Calculated band gaps of crystals that contain niobium

The band gaps reported here for 8 crystals that contain niobium are calculated values. I obtained them with WC, as implemented in GPAW, and list them in the table. I took the crystal structures from earlier relaxations performed with PBE. The mean atomic mass column requires no calculation, as it is determined by the formula of each crystal.

| crystal | structure | band gap (eV) | mean atomic mass (u) |
|---|---|---|---|
| Nb6AlSb | Pm-3 | 0.0 | 88.27 |
| TaNbCN | P3m1 | 0.0 | 74.97 |
| TaNbC2 | P-6m2 | 0.0 | 74.47 |
| Ta2Nb3N5 | Amm2 | 0.0 | 71.07 |
| KLiNbBiO6 | R3 | 0.8 | 44.39 |
| Na2NbSbO6 | R-3 | 2.5 | 35.66 |
| NaNbO3 | Cmcm | 1.7 | 32.78 |
| LiNbO3 | R3c | 3.5 | 29.57 |

As a rule, though not without exception, a crystal with a higher mean atomic mass has a smaller band gap here. I find a departure from this tendency in Na2NbSbO6 and NaNbO3. The mean atomic mass is 35.66 u for Na2NbSbO6 and 32.78 u for NaNbO3, so it is higher for Na2NbSbO6, yet the band gap of Na2NbSbO6, 2.5 eV, is larger than the 1.7 eV of NaNbO3. The mean band gap is 2.1 eV among the 4 crystals that contain oxygen and 0.0 eV among those that do not.

Calculations of this kind do not show whether all of these crystals can be made, and some of them exist only on paper.